Crystals of space group F-43m that contain oxygen and their band gap, lattice parameter a and density

For 15 crystals of space group F-43m that contain oxygen we compute the band gap, lattice parameter a and density with r2SCAN, using VASP, and collect the results in the table below. The calculations do not produce the mean atomic mass. We obtain it from the formula.

| crystal | band gap (eV) | a (Å) | density (g/cm³) | mean atomic mass (u) |
|---|---|---|---|---|
| BaSrTaAlO6 | 4.09 | 7.8886 | 7.2 | 52.9 |
| BaSrHfNbO6 | 0.00 | 8.2043 | 7.1 | 59.2 |
| SrZrVPbO6 | 0.00 | 8.0070 | 6.9 | 53.3 |
| NaLaHfNbO6 | 0.00 | 8.0776 | 6.7 | 52.9 |
| BaNaHfNbO6 | 2.93 | 8.1299 | 6.5 | 52.8 |
| KLaHfTiO6 | 2.86 | 7.9971 | 6.5 | 50.0 |
| NaLaHfTiO6 | 2.91 | 7.9465 | 6.4 | 48.4 |
| BaLaTiAlO6 | 3.27 | 7.7893 | 6.3 | 44.7 |
| LiLaHfTiO6 | 2.92 | 7.9308 | 6.2 | 46.8 |
| SrCaHfNbO6 | 0.00 | 8.1043 | 6.2 | 49.5 |
| BaSrTiNbO6 | 0.00 | 8.0306 | 5.9 | 46.2 |
| V4GaO8 | 0.00 | 8.0581 | 5.1 | 30.9 |
| CaCr4CoO8 | 1.74 | 8.5374 | 4.6 | 31.1 |
| BeWO4 | 5.10 | 7.8328 | 3.5 | 42.8 |
| CsClO4 | 6.32 | 7.8656 | 3.2 | 38.7 |

On the whole, the lattice parameter a falls as the band gap rises, although the trend admits exceptions. Compare BaNaHfNbO6 with SrZrVPbO6. The band gap of BaNaHfNbO6 is larger (2.93 eV against 0.00 eV), while its lattice parameter a is larger (8.1299 Å against 8.0070 Å).

Such calculations do not establish that all of these crystals can be made, and some of them have so far appeared only on paper.